Calculated densities of crystals of space group Pmmm that contain nitrogen

For 16 crystals of space group Pmmm that contain nitrogen, the densities were calculated with PBE, using VASP. The table collects the results. The mean atomic mass is not a calculated result. It follows directly from the formula.

| crystal | mean atomic mass (u) | density (g/cm³) |
|---|---|---|
| ZrTa3N4 | 86.3 | 12.9 |
| Ta2AlC2N | 71.2 | 9.9 |
| GaN | 41.9 | 5.7 |
| Y5AlN6 | 46.3 | 5.6 |
| Y3AlN4 | 43.7 | 5.4 |
| ZnGe2N | 56.2 | 5.3 |
| Zn2SnN2 | 55.5 | 4.8 |
| Ga2PN | 46.1 | 4.8 |
| SrHgN | 100.7 | 4.5 |
| Al2InN3 | 35.1 | 4.2 |
| ScAl5N6 | 22.0 | 4.1 |
| BN | 12.4 | 3.3 |
| MgSiN | 22.1 | 3.1 |
| AlN | 20.5 | 2.8 |
| Mg2Si3N | 24.5 | 2.5 |
| LiSi2N2 | 18.2 | 1.7 |

The highest density belongs to ZrTa3N4 (12.9 g/cm³), the lowest density to LiSi2N2 (1.7 g/cm³). In general, the mean atomic mass is higher where the density is higher, though not in every case. GaN and SrHgN go against the tendency. With 5.7 g/cm³ against 4.5 g/cm³, the density of GaN is higher, while its mean atomic mass, 41.9 u, is lower than that of SrHgN, 100.7 u. SrHgN is less dense than GaN although its atoms are heavier. The reason is volume: each atom of SrHgN takes up 36.94 Å³, against 12.19 Å³ for GaN. Density is mean atomic mass over volume per atom, so the extra room outweighs the extra mass.